The table lists the density, formation energy and lattice parameter a of 19 crystals of space group Pmm2 that contain arsenic, calculated with PBE in GPAW. The column for mean atomic mass is derived from the formula alone.

```
crystal     density (g/cm³)  formation energy (eV/atom)  mean atomic mass (u)   a (Å)
B4As3N                4.971                        0.07                 35.25  3.2311
Ni4BiAs3              8.725                       -0.18                 83.56  3.7603
In4SbAsN2             6.117                        0.22                 85.50  3.9242
Al3AsP2               2.769                       -0.58                 36.30  3.9492
Al4As3P               3.298                       -0.52                 45.46  4.0174
Ga4As3P               4.769                       -0.36                 66.83  4.0412
AlInAsP               4.149                       -0.39                 61.92  4.1060
GaInAsP               4.802                       -0.29                 72.61  4.1202
AlTlAsP               5.450                       -0.18                 84.31  4.1416
Al2In2As3P            4.389                       -0.37                 67.42  4.1548
GaTlAsP               6.052                       -0.09                 95.00  4.1576
Ga4SbAs3              5.108                       -0.29                 78.18  4.1581
Ga4BiAs3              5.665                       -0.23                 89.08  4.1862
Ca2Li2SbAs            3.359                       -0.84                 48.45  4.1936
AlIn3As4              5.011                       -0.30                 83.89  4.2805
AlGaBiAs              5.595                       -0.14                 95.15  4.2930
InTlAsP               6.105                       -0.05                106.27  4.3313
AlInBiAs              5.701                       -0.11                106.43  4.3955
In2SbAs               5.419                       -0.17                106.58  4.5262
```

- The lattice parameter a follows the mean atomic mass in most cases: a higher mean atomic mass, a larger lattice parameter a.
- The trend does not hold for In4SbAsN2 compared with Ca2Li2SbAs. With a mean atomic mass of 85.50 u against 48.45 u, In4SbAsN2 still has the smaller lattice parameter a, 3.9242 Å against 4.1936 Å.
- Ni4BiAs3 versus AlInAsP is a further counterexample: the mean atomic mass is higher for Ni4BiAs3 (83.56 u against 61.92 u), whereas the lattice parameter a is smaller for Ni4BiAs3 (3.7603 Å against 4.1060 Å).